We calculated the maximum gap near the Fermi level, defect formation energy and outward shift of the neighbours of 7 point defects in crystals that contain phosphorus with LDA, using the unnamed code. The results are listed below.

```
crystal,crystal structure,defect,max. gap near the Fermi level (eV),defect formation energy (eV),mean outward shift of neighbours (Å)
LiTiPO5,Pnma,"Li vacancy, cell of 31 atoms",3.314,5.62,0.097
AlP,zinc blende,"P vacancy, cell of 53 atoms",1.065,3.01,-0.162
Ga2BP3,Cc,"B-on-Ga antisite (site 1 of 2), cell of 36 atoms",0.931,0.96,-0.252
Al5GaAs3P2N,Cm,"As vacancy (site 1 of 3), cell of 35 atoms",0.587,2.51,-0.275
Al2AsP,R3m,"Al vacancy (next to 3 As and 1 P), cell of 51 atoms",0.946,4.29,-0.283
Ga2In3As2P3,Imm2,"In vacancy (site 2 of 3), cell of 29 atoms",0.286,3.51,-0.393
GaIn3SbP3,R3m,"Ga vacancy, cell of 31 atoms",0.248,2.30,-0.474
```

The Li vacancy in LiTiPO5 has the largest outward shift of the neighbours in the table, 0.097 Å, and the Ga vacancy in GaIn3SbP3 has the smallest outward shift of the neighbours, -0.474 Å. The outward shift of the neighbours and the maximum gap near the Fermi level tend to rise together: a larger outward shift of the neighbours usually comes with a larger maximum gap near the Fermi level. The B-on-Ga antisite in Ga2BP3 and the Al vacancy in Al2AsP run counter to this tendency. The outward shift of the neighbours of the B-on-Ga antisite in Ga2BP3 (-0.252 Å) exceeds that of the Al vacancy in Al2AsP (-0.283 Å), whereas the maximum gap near the Fermi level of the B-on-Ga antisite in Ga2BP3 (0.931 eV) is smaller than that of the Al vacancy in Al2AsP (0.946 eV).